For 16 crystals of space group C2/m, the mean nearest-neighbour distance and density were calculated with SevenNet-0, using SevenNet 0.13.0, and the results are collected in the table. The column of mean atomic mass comes from the formula, not from the calculations.

```
crystal       mean nearest-neighbour distance (Å)  mean atomic mass (u)  density (g/cm³)
Cs4NiPdSb4                                  3.003                118.38             5.17
Bi4AsBrO4                                   2.482                105.47             8.93
Sc2Ge3Te3Se3                                2.743                 84.32             5.24
AlInSe3                                     2.578                 75.74             5.03
ZrHf2MoC4                                   2.269                 74.02            10.15
W3MoSi8                                     2.614                 72.68             8.82
LaTaO4                                      2.015                 63.98             6.26
AlIn6N7                                     2.235                 58.14             7.63
Hf3SiO8                                     1.928                 57.63             8.34
LaYO3                                       2.317                 55.16             5.98
Cd2As2O7                                    1.816                 44.24             5.06
Na2Cu4S3                                    2.418                 44.04             4.38
SiSn3O8                                     1.922                 42.68             6.25
Ti5S8                                       2.426                 38.14             3.47
CdSiO3                                      1.824                 37.70             5.71
Sc3Ga2N5                                    2.140                 34.43             5.28
```

In most pairs of crystals, the one with the higher mean atomic mass also has the larger mean nearest-neighbour distance. The mean atomic mass of LaTaO4 is higher than that of Ti5S8, 63.98 u compared with 38.14 u, and still its mean nearest-neighbour distance is smaller: 2.015 Å for LaTaO4, 2.426 Å for Ti5S8. A further exception is Cd2As2O7: its mean atomic mass of 44.24 u is higher than that of Sc3Ga2N5 (34.43 u), yet its mean nearest-neighbour distance of 1.816 Å is smaller than that of Sc3Ga2N5, which is 2.140 Å. No crystal here exceeds Cs4NiPdSb4 in mean nearest-neighbour distance, which reaches 3.003 Å, and none falls below Cd2As2O7, which comes to 1.816 Å. Although Cd2As2O7 (44.24 u) and Na2Cu4S3 (44.04 u) hardly differ in mean atomic mass, the mean nearest-neighbour distance is 1.816 Å for the first and 2.418 Å for the second.